### Band gap and density of crystals that contain oxygen

Logged here are 13 crystals that contain oxygen with their band gap and density, computed at the r2SCAN level using the unnamed code.

\begin{tabular}{lrr}
\hline
crystal & band gap (eV) & density (g/cm³) \\
\hline
YbTl2ClO4 (P4/mmm) & 0.00 & 8.74 \\
SnO2 (I-42d) & 2.96 & 3.73 \\
ZnO (P6\_3/mmc) & 1.48 & 5.97 \\
PbSbBrO2 (Cmcm) & 2.37 & 7.26 \\
Sr2CuO3 (Immm) & 0.00 & 5.51 \\
SiO2 (Ia-3d) & 6.40 & 2.30 \\
KCdCO3F (P-6m2) & 2.68 & 3.93 \\
CO2 (Imma) & 4.96 & 2.22 \\
Ag3O (P-31m) & 0.00 & 9.24 \\
CaO (I4mm) & 4.20 & 3.38 \\
Al2O3 (P-6m2) & 5.66 & 3.13 \\
SiO2 (Fddd) & 6.40 & 2.44 \\
V2O3 (corundum) & 0.00 & 4.97 \\
\hline
\end{tabular}

The density is highest for Ag3O (9.24 g/cm³) and lowest for CO2 (2.22 g/cm³). Density and band gap broadly run against each other here: a higher density usually comes with a smaller band gap. It does not hold for PbSbBrO2 against V2O3: density 7.26 g/cm³ against 4.97 g/cm³, but band gap 2.37 eV against 0.00 eV, so the band gap of PbSbBrO2 is larger.